Point defects in crystals that contain rhenium and their calculated distance to the site's neighbours and change in volume per atom

Calculated values of the distance to the site's neighbours and change in volume per atom are reported for 17 point defects in crystals that contain rhenium. All calculations were performed with UPET at the PET-MAD-S 1.6 level.

```
crystal,crystal structure,defect,mean distance to neighbours (Å),change in volume (%)
Al6Re,Cmcm,"Sn-doped, cell of 28 atoms",2.920,1.66
ReMoTe2S2,Imm2,"Br-doped, cell of 24 atoms",2.796,-0.53
ScTaNb2Re2,Imm2,25% Zr,2.731,1.82
RuRe,P3m1,6.67% Pt,2.723,0.33
RuRe2B2,P4/mbm,25% W,2.643,1.10
AgReO4,I4_1/a,12.5% Pb,2.608,1.83
Be4GaRe,F-43m,"Al-doped, cell of 24 atoms",2.586,-0.28
NbReSi,P-62m,"Ge-doped, cell of 27 atoms",2.561,1.01
ReTeS,F-43m,25% As,2.474,1.13
CsGaRe2O6,P4/mmm,"Sb-doped, cell of 30 atoms",2.200,4.38
BaReO3,R-3m,"25% Fe, +1.5% biaxial strain in the (111) plane",2.060,-0.74
ReMoO6,P4mm,"Ta-doped, cell of 32 atoms",1.974,1.91
ReO3,P6_322,"Nb-doped, +1.5% biaxial strain in the (0001) plane, cell of 24 atoms",1.971,1.08
ReB2,P6_3/mmc,6.25% P,1.970,3.28
Re3MoO12,Pmmm,"Ta-doped, cell of 32 atoms",1.949,1.73
ReW3O12,P4/mmm,"H-doped, cell of 32 atoms",1.923,-0.39
ReWO6,Fm-3m,"V-doped, cell of 32 atoms",1.894,-1.33
```

The changes in volume per atom range from −1.33 % for V-doped ReWO6 to 4.38 % for Sb-doped CsGaRe2O6. Within this table, the distance to the site's neighbours shows no systematic dependence on the change in volume per atom.